# Calculated minimum direct gap, volume per atom, effective electron mass and formation energy of crystals of space group I-4

For each of 10 crystals of space group I-4, the minimum direct gap, volume per atom, effective electron mass and formation energy were calculated with PBE using the unnamed plane-wave code and are given in the table below.

| crystal | minimum direct gap (eV) | volume per atom (Å³) | electron mass (mₑ) | formation energy (eV/atom) |
|---|---|---|---|---|
| GaAuGeSe4 | 0.560 | 25.893 | 0.086 | −0.3194 |
| LiIn2CuS4 | 0.733 | 22.514 | 0.153 | −0.7244 |
| Zn4SiGeO8 | 2.333 | 12.163 | 0.288 | −1.7630 |
| GaPO4 | 4.874 | 15.594 | 0.572 | −2.1073 |
| ScPS4 | 1.615 | 25.613 | 1.233 | −0.7949 |
| AlCuSiSe4 | 1.664 | 23.294 | 0.189 | −0.5365 |
| SiGe5N8 | 2.002 | 11.301 | 0.237 | −0.1057 |
| AlPO4 | 5.665 | 16.056 | 0.562 | −2.6314 |
| KIn2AgTe4 | 0.466 | 39.860 | 0.096 | −0.4186 |
| Ga2CdSe4 | 1.342 | 27.000 | 0.139 | −0.6271 |

The volume per atom is largest for KIn2AgTe4, at 39.860 Å³, and smallest for SiGe5N8, at 11.301 Å³. As a rule, the volume per atom is smaller for the crystals whose minimum direct gap is larger. AlPO4 departs from the tendency relative to SiGe5N8: a larger minimum direct gap (5.665 eV against 2.002 eV) with a larger volume per atom (16.056 Å³ against 11.301 Å³). For the 3 crystals that contain oxygen, the mean volume per atom is 14.604 Å³, compared with 25.068 Å³ for the others.